Ran 10 films with (10-10) faces that contain antimony in MACE with MACE-MPA-0. The table lists the resulting surface energy and mean nearest-neighbour distance.

| crystal | crystal structure | film | surface energy (J/m²) | mean nearest-neighbour distance (Å) |
|---|---|---|---|---|
| InSb(10-10) | wurtzite | 4.0 Å | 0.327 | 2.86 |
| MnSb(10-10) | NiAs type | 3.4 Å | 0.649 | 2.72 |
| CrPtSb2(10-10) | P-3m1 | 10.7 Å | 0.675 | 2.73 |
| Hf3Sb2S3(10-10) | P-62m | 6.3 Å | 1.322 | 2.51 |
| HfNi2Sb(10-10) | P6_3/mmc | 7.2 Å | 1.782 | 2.48 |
| Zr6ZnSb2(10-10) | P-62m | 6.6 Å | 1.302 | 2.85 |
| KMgSb(10-10) | P6_3mc | 4.2 Å | 0.431 | 2.89 |
| In3Sb2As(10-10) | P-3m1 | 3.5 Å | 0.330 | 2.79 |
| NiCuSb2(10-10) | P-3m1 | 14.0 Å | 0.568 | 2.57 |
| Na2Li4InSb(10-10) | R-3m | 4.2 Å | 0.445 | 2.85 |

Mean nearest-neighbour distance and surface energy tend to move in opposite directions here. There are exceptions. Zr6ZnSb2(10-10) and NiCuSb2(10-10) go against this. Mean nearest-neighbour distance: 2.85 Å for Zr6ZnSb2(10-10), 2.57 Å for NiCuSb2(10-10). Surface energy: 1.302 J/m² for Zr6ZnSb2(10-10), 0.568 J/m² for NiCuSb2(10-10). So Zr6ZnSb2(10-10) has the larger mean nearest-neighbour distance but the higher surface energy.

Close in mean nearest-neighbour distance, not in surface energy. InSb(10-10): 2.86 Å and 0.327 J/m². Zr6ZnSb2(10-10): 2.85 Å and 1.302 J/m². The mean nearest-neighbour distance of KMgSb(10-10) is the largest here, 2.89 Å. That of HfNi2Sb(10-10) is the smallest, 2.48 Å.